Overview of the volumes per atom of crystals of two elements

The table below lists the volumes per atom of 12 crystals of two elements, which I calculated with RPBE+D4 in the unnamed code. Note on the mean atomic mass: it follows from the formula and does not depend on the calculations.

```
crystal    structure  mean atomic mass (u)  volume per atom (Å³)
CoO             R-3m                    37                  9.47
ZnSe     zinc blende                    72                 22.47
GeSe       rock salt                    76                 21.33
GaAs        wurtzite                    72                 22.25
PbSe       rock salt                   143                 28.83
PbTe       rock salt                   167                 33.73
WC         rock salt                    98                 10.22
AgBr       rock salt                    94                 23.49
SnSe       rock salt                    99                 26.28
BaS        rock salt                    85                 32.94
MoP          WC type                    63                 13.91
CdTe     zinc blende                   120                 34.61
```

I obtain the largest volume per atom for CdTe, with 34.61 Å³, and the smallest for CoO, with 9.47 Å³. The mean atomic mass and the volume per atom mostly rise together in this table: a higher mean atomic mass usually goes with a larger volume per atom. This does not hold for WC and ZnSe. Although the mean atomic mass of WC is higher (98 u compared with 72 u), its volume per atom of 10.22 Å³ is smaller than the 22.47 Å³ of ZnSe. Replacing one element by the elements below it in the same group raises the volume per atom at every step, as the series GeSe 21.33 Å³, SnSe 26.28 Å³, PbSe 28.83 Å³ shows.